### Calculated band gap, effective hole mass and effective electron mass for crystals that contain zinc

For 6 crystals that contain zinc we calculated the band gap, effective hole mass and effective electron mass with BLYP in Quantum ESPRESSO, and the results are gathered in the table below. These calculations start from structures that had already been relaxed with PBEsol. Unlike the other columns, the mean atomic mass comes straight from the formula rather than from the calculations.

```
crystal,structure,mean atomic mass (u),band gap (eV),hole mass (mₑ),electron mass (mₑ)
ZnS,P6_3mc,49,2.24,0.4,0.180
ZnCdTe2,P-4m2,108,0.87,0.2,0.072
MgZnCd2Te4,Pmm2,103,1.19,0.2,0.101
LiZnPSe4,I-4,60,1.65,0.7,1.051
LiZnPTe4,I-4,88,0.43,0.5,0.705
LiZnPS4,I-4,33,2.68,1.0,1.293
```

The effective electron mass and the effective hole mass broadly move together here, with a larger effective electron mass typically paired with a larger effective hole mass. A clean trend appears in the series LiZnPS4 1.0 mₑ, LiZnPSe4 0.7 mₑ, LiZnPTe4 0.5 mₑ: as one element is exchanged for the next one down its group, the effective hole mass goes down at each step. Taken as a group, the 3 crystals that contain phosphorus have a mean effective hole mass of 0.7 mₑ, the others one of 0.3 mₑ.